### Calculated work function and density of states near the Fermi level of films with (11-20) faces

For each of 10 films with (11-20) faces, the table gives the work function and density of states near the Fermi level as calculated with WC in SIESTA 5.4.2. All crystal structures were relaxed beforehand with PBEsol.

<table>
<tr><th>crystal</th><th>crystal structure</th><th>film</th><th>work function (eV)</th><th>DOS within 0.2 eV of the Fermi level (states/eV per atom)</th></tr>
<tr><td>MnZnO2(11-20)</td><td>P-6m2</td><td>5.3 Å</td><td>3.25</td><td>0.173</td></tr>
<tr><td>YSi2(11-20)</td><td>P6/mmm</td><td>10.2 Å</td><td>3.67</td><td>0.369</td></tr>
<tr><td>FePt(11-20)</td><td>R-3m</td><td>8.1 Å</td><td>4.63</td><td>0.883</td></tr>
<tr><td>Ga3InC3(11-20)</td><td>P-6m2</td><td>8.6 Å</td><td>4.26</td><td>0.278</td></tr>
<tr><td>CoNiSi4(11-20)</td><td>R-3m</td><td>7.5 Å</td><td>4.93</td><td>0.389</td></tr>
<tr><td>ZnCu6(11-20)</td><td>R-3m</td><td>6.4 Å</td><td>4.31</td><td>0.371</td></tr>
<tr><td>Li2Mg4CoAu(11-20)</td><td>R-3m</td><td>4.5 Å</td><td>3.15</td><td>0.525</td></tr>
<tr><td>Zr(11-20)</td><td>–</td><td>8 Å, Zr at the surface</td><td>2.49</td><td>1.171</td></tr>
<tr><td>CrCdSe2(11-20)</td><td>R3m</td><td>6.2 Å</td><td>4.58</td><td>0.376</td></tr>
<tr><td>TiTaC2(11-20)</td><td>R-3m</td><td>4.6 Å</td><td>3.83</td><td>0.555</td></tr>
</table>

The largest work function in the table belongs to CoNiSi4(11-20), at 4.93 eV, and the smallest to Zr(11-20), at 2.49 eV. In this table the work function and the density of states near the Fermi level show no clear relation.